# Results for crystals that contain oxygen: density and volume per atom

I computed the density and volume per atom for 11 crystals that contain oxygen with AM05, using Quantum ESPRESSO, and collect the results in the following table.

| crystal | structure | density (g/cm³) | volume per atom (Å³) |
|---|---|---|---|
| PbO2 | Pa-3 | 10.183 | 13.002 |
| BaAg2O2 | P-3m1 | 7.589 | 16.852 |
| TiO2 | P6_222 | 2.234 | 19.785 |
| SrMgMoPbO6 | I-4 | 6.837 | 12.414 |
| Mg2TiO4 | spinel | 3.591 | 10.601 |
| CO2 | P3_121 | 3.400 | 7.165 |
| MgOsO3 | R-3c | 8.469 | 10.295 |
| LaCoO3 | R-3c | 7.545 | 10.821 |
| Y2MgO4 | I4/mmm | 5.322 | 11.862 |
| Sr2MgMoO6 | I4/m | 5.292 | 12.285 |
| Zr3HfO8 | P-42m | 7.221 | 11.117 |

In this table I find no clear relation between the density and the volume per atom. The density is the mean atomic mass divided by the volume per atom. With the mass in u and the volume in Å³, I multiply by 1.6605 to get g/cm³.

Among these crystals, the density of PbO2 is highest, at 10.183 g/cm³, while that of TiO2 is lowest, at 2.234 g/cm³. Nearly the same density does not mean the same volume per atom here: BaAg2O2 has 7.589 g/cm³ and 16.852 Å³, LaCoO3 has 7.545 g/cm³ and 10.821 Å³.